### Ionisation energy, electron affinity and surface energy across films with (10-10) faces

This covers 7 films with (10-10) faces. For each one the table gives ionisation energy, electron affinity and surface energy, calculated with PBE in GPAW 26.7.0 with local orbitals.

```
crystal,crystal structure,film,ionisation energy (eV),electron affinity (eV),surface energy (J/m²)
HgS(10-10),wurtzite,11.0 Å,5.6,5.11,0.2
CdS(10-10),wurtzite,10.9 Å,6.0,4.53,0.4
InP(10-10),wurtzite,14.5 Å,5.1,4.19,0.5
CdTe(10-10),wurtzite,16.2 Å,5.3,4.18,0.2
GaSb(10-10),wurtzite,7.6 Å,4.4,3.83,0.4
AlAs(10-10),wurtzite,14.0 Å,5.2,3.69,0.7
AlN(10-10),P6_3/mmc,14.3 Å,4.6,2.83,1.9
```

Crystals with a higher surface energy mostly have a smaller electron affinity. It's a tendency, not a rule. Compare CdS(10-10) with CdTe(10-10). CdS(10-10) has a higher surface energy (0.4 J/m² against 0.2 J/m²). Its electron affinity, though, is larger: 4.53 eV against 4.18 eV.